For 10 crystals of space group P6_3/mmc that contain sodium, maximum zone-centre phonon frequency without LO shift, transverse speed of sound and band gap were calculated with PBEsol using VASP 6.6.1. The results are given below.

<table>
<tr><th>crystal</th><th>max. phonon at Γ, no LO shift (cm⁻¹)</th><th>transverse speed of sound (km/s)</th><th>band gap (eV)</th></tr>
<tr><td>BaNa2</td><td>158.59</td><td>1.61</td><td>0.0</td></tr>
<tr><td>KNa2</td><td>145.57</td><td>1.74</td><td>0.0</td></tr>
<tr><td>CsNa2</td><td>115.52</td><td>1.22</td><td>0.0</td></tr>
<tr><td>NaHgSb</td><td>151.62</td><td>1.40</td><td>0.0</td></tr>
<tr><td>Na3Bi</td><td>185.06</td><td>1.68</td><td>0.0</td></tr>
<tr><td>Na3P</td><td>236.95</td><td>2.92</td><td>0.4</td></tr>
<tr><td>NaNbSe2</td><td>314.76</td><td>2.74</td><td>0.5</td></tr>
<tr><td>NaNbS2</td><td>419.63</td><td>3.52</td><td>0.6</td></tr>
<tr><td>NaBeBi</td><td>488.10</td><td>2.01</td><td>0.7</td></tr>
<tr><td>NaTaO2</td><td>659.33</td><td>3.55</td><td>1.3</td></tr>
</table>

The largest value of transverse speed of sound is found for NaTaO2, the smallest for CsNa2. The two values are 3.55 km/s and 1.22 km/s. Crystals with a larger band gap mostly have a higher transverse speed of sound as well. The tendency does not hold for NaBeBi compared with Na3P. Although the band gap of NaBeBi is larger (0.7 eV against 0.4 eV), its transverse speed of sound, 2.01 km/s, is lower than the 2.92 km/s of Na3P.

With PBEsol, calculated band gaps usually fall below the measured values.